Crystals of space group P31m that contain nitrogen: maximum zone-centre phonon frequency without LO shift, formation energy and lattice parameter a

For 7 crystals of space group P31m that contain nitrogen, the maximum zone-centre phonon frequency without LO shift, formation energy and lattice parameter a given here were calculated with SevenNet-0, using SevenNet 0.13.0.

\begin{tabular}{lrrr}
\hline
crystal & max. phonon at Γ, no LO shift (cm⁻¹) & formation energy (eV/atom) & a (Å) \\
\hline
YSc3In2B3N9 & 1372.47 & -0.804 & 5.545 \\
YSc3Ga3In2N9 & 573.88 & -0.778 & 5.560 \\
HfWN & 534.17 & -0.769 & 5.316 \\
Ta4CN & 584.15 & -0.752 & 5.360 \\
Al5GaAs2N4 & 605.73 & -0.618 & 5.957 \\
Ga6AsN5 & 477.37 & -0.224 & 5.872 \\
GaIn5As2N4 & 439.24 & 0.122 & 6.524 \\
\hline
\end{tabular}

A tendency can be seen for the formation energy to be higher in those crystals whose lattice parameter a is larger. YSc3In2B3N9 and HfWN illustrate that the relation is not strict: YSc3In2B3N9 has the larger lattice parameter a of the two (5.545 Å against 5.316 Å), yet the lower formation energy (−0.804 eV/atom against −0.769 eV/atom).

Another case of this kind concerns YSc3Ga3In2N9 and Ta4CN. The lattice parameter a of YSc3Ga3In2N9 is larger, at 5.560 Å as opposed to 5.360 Å, while its formation energy is lower, with −0.778 eV/atom for YSc3Ga3In2N9 and −0.752 eV/atom for Ta4CN. The 3 crystals that contain arsenic have a mean lattice parameter a of 6.118 Å, against 5.445 Å for the remaining entries. The largest lattice parameter a in the table belongs to GaIn5As2N4 (6.524 Å), the smallest to HfWN (5.316 Å).